### Formation energy, bulk modulus and elastic constant C13 of crystals that contain aluminium

The table below holds calculated values of formation energy, bulk modulus and elastic constant C13 for 8 crystals that contain aluminium. All of them come from SevenNet-0 runs in SevenNet.

| crystal | structure | formation energy (eV/atom) | bulk modulus (GPa) | C13 (GPa) |
|---|---|---|---|---|
| Ti2Al3IrRu4 | P4mm | -0.84 | 207.9 | 167.88 |
| ScAlCd4O7 | P6_3/mmc | -1.83 | 117.4 | 96.12 |
| YScAl2O6 | R3 | -3.28 | 172.7 | 94.14 |
| NbAl4C4 | P-3m1 | -0.22 | 177.2 | 89.78 |
| AlCoRh2 | P-3m1 | -0.27 | 103.0 | 59.40 |
| AlTlAsP | P3m1 | -0.16 | 58.7 | 42.26 |
| AlGaIn2Sb4 | P3m1 | -0.13 | 39.8 | 29.43 |
| Li5Al4 | P-3m1 | -0.18 | 38.8 | 14.09 |

The table shows a tendency for the formation energy to decrease as the elastic constant C13 increases. Compare Ti2Al3IrRu4 with YScAl2O6: Ti2Al3IrRu4 has the higher elastic constant C13 (167.88 GPa versus 94.14 GPa) but the higher formation energy (-0.84 eV/atom versus -3.28 eV/atom). YScAl2O6 shows the lowest formation energy, -3.28 eV/atom, and AlGaIn2Sb4 the highest, -0.13 eV/atom.